### Maximum shift of a host atom, outward shift of the neighbours and defect formation energy for point defects in crystals that contain tellurium

Below are 15 point defects in crystals that contain tellurium with their maximum shift of a host atom, outward shift of the neighbours and defect formation energy. All values come from LDA calculations run in SIESTA 5.4.2.

| crystal | crystal structure | defect | max. shift of a host atom (Å) | mean outward shift of neighbours (Å) | defect formation energy (eV) |
|---|---|---|---|---|---|
| ZrTiTe2Se2 | P2/m | Zr-on-Ti antisite, −0.8% biaxial strain in the (001) plane, cell of 24 atoms | 0.095 | 0.089 | -0.5 |
| Ge2Sb2Te5 | P-3m1 | Sb-on-Te antisite (next to 6 Ge), cell of 36 atoms | 0.083 | -0.083 | 0.6 |
| Mo4TeSeS6 | Cm | Se-on-S antisite (site 4 of 6), cell of 24 atoms | 0.032 | 0.030 | 0.8 |
| AsPTe3 | – | Te vacancy (next to 3 P), sheet, cell of 29 atoms | 0.252 | -0.036 | 1.8 |
| Cd2HgTe3 | I-4m2 | Hg vacancy, cell of 29 atoms | 0.397 | -0.396 | 1.8 |
| MgTe | Imm2 | Te vacancy, +0.5% biaxial strain in the (110) plane, cell of 31 atoms | 0.470 | -0.414 | 1.9 |
| Mg3Cd3Te2S4 | Pm | Te vacancy (site 1 of 2), cell of 47 atoms | 0.805 | -0.449 | 2.1 |
| BiSbTe3 | R-3m | Bi vacancy, cell of 29 atoms | 0.365 | 0.010 | 2.3 |
| Sn2TeSeS2 | P3m1 | Sn vacancy (next to 3 S and 3 Te), cell of 23 atoms | 0.847 | -0.194 | 2.4 |
| MoTeSe | P-6m2 | Te vacancy, cell of 23 atoms | 0.149 | -0.113 | 2.6 |
| MoTe2 | P6_3/mmc | Te vacancy, cell of 23 atoms | 0.116 | -0.090 | 2.8 |
| MgZnCdTe3 | P3m1 | Te vacancy (next to 1 Cd and 3 Zn), cell of 23 atoms | 1.144 | -0.098 | 2.9 |
| Mo2TeSeS2 | P3m1 | Se vacancy, cell of 23 atoms | 0.100 | -0.077 | 3.2 |
| Cd5Te2SeS2 | R3m | S vacancy (site 2 of 2), cell of 29 atoms | 0.869 | -0.207 | 3.4 |
| ZrTeSe | P3m1 | Zr vacancy, cell of 26 atoms | 0.099 | -0.071 | 5.1 |

Crystals with a larger maximum shift of a host atom mostly have a smaller outward shift of the neighbours. An exception appears with the Bi vacancy in BiSbTe3, whose maximum shift of a host atom of 0.365 Å exceeds that of the Sb-on-Te antisite in Ge2Sb2Te5 (0.083 Å). Its outward shift of the neighbours, 0.010 Å, is nevertheless larger than that of the Sb-on-Te antisite in Ge2Sb2Te5, -0.083 Å. The mean outward shift of the neighbours is -0.320 Å for the 3 crystals that contain magnesium and -0.095 Å for all others. The pure elements serve as the reservoir for added or removed atoms, and all defects are neutral.